Calculated minimum direct gaps of crystals that contain indium

Ran 7 crystals that contain indium in GPAW 26.7.0 with local orbitals with LDA. The table lists the resulting minimum direct gaps. Note on geometry. Relaxed earlier with r2SCAN+D3(BJ), a different method. Not computed: mean atomic mass. It is fixed by the formula.

| crystal | mean atomic mass (u) | minimum direct gap (eV) |
|---|---|---|
| Ga3InTe4 (P3m1) | 104 | 0.3 |
| Ga3InSe4 (P3m1) | 80 | 0.5 |
| InS (R3m) | 73 | 0.6 |
| In2SeS (Cm) | 85 | 1.3 |
| Ga3In5S8 (P3m1) | 65 | 0.7 |
| InSe (R3m) | 97 | 0.2 |
| GaIn3Se3S (Cm) | 85 | 0.4 |

Where the mean atomic mass is higher, the minimum direct gap is mostly smaller. One case that does not fit: In2SeS against InS. The mean atomic mass of In2SeS is higher (85 u against 73 u). Its minimum direct gap is larger (1.3 eV against 0.6 eV). Average minimum direct gap: 0.8 eV over the 4 crystals that contain sulfur, 0.3 eV over all others.